In the table, 10 crystals of space group P3m1 that contain chlorine are listed together with their formation energy, volume per atom and band gap, obtained from PBE calculations performed in VASP 6.6.1. Mean atomic masses were derived from the formulas and are not outputs of the calculations.

| crystal | formation energy (eV/atom) | volume per atom (Å³) | band gap (eV) | mean atomic mass (u) |
|---|---|---|---|---|
| Au2BrCl | 0.0802 | 27.540 | 0.1 | 127 |
| CuAu2Br2Cl | 0.0488 | 21.843 | 0.0 | 109 |
| CoNiPCl | -0.1246 | 15.854 | 0.0 | 46 |
| Hg2AsCl | -0.1705 | 32.406 | 0.0 | 128 |
| Ag4Au2BrCl5 | -0.2809 | 28.045 | 0.0 | 90 |
| Ag2BrCl | -0.4467 | 29.533 | 1.1 | 83 |
| LiAuCl2 | -0.8624 | 23.592 | 1.3 | 69 |
| LiCuCl2 | -1.1376 | 20.406 | 1.4 | 35 |
| LiAgCl2 | -1.1590 | 24.283 | 2.4 | 46 |
| K3BiSbCl9 | -1.4063 | 34.330 | 2.7 | 55 |

No steady trend of the band gap is observed on going down the group in LiCuCl2 1.4 eV, LiAgCl2 2.4 eV, LiAuCl2 1.3 eV. In general, the band gap is smaller where the formation energy is higher. A counterexample is Au2BrCl, whose formation energy (0.0802 eV/atom) is higher than that of Hg2AsCl (-0.1705 eV/atom) but whose band gap (0.1 eV) is larger than the value for Hg2AsCl (0.0 eV). Averaged over the 3 crystals that contain lithium, the band gap is 1.7 eV. For the remaining crystals the mean is 0.6 eV.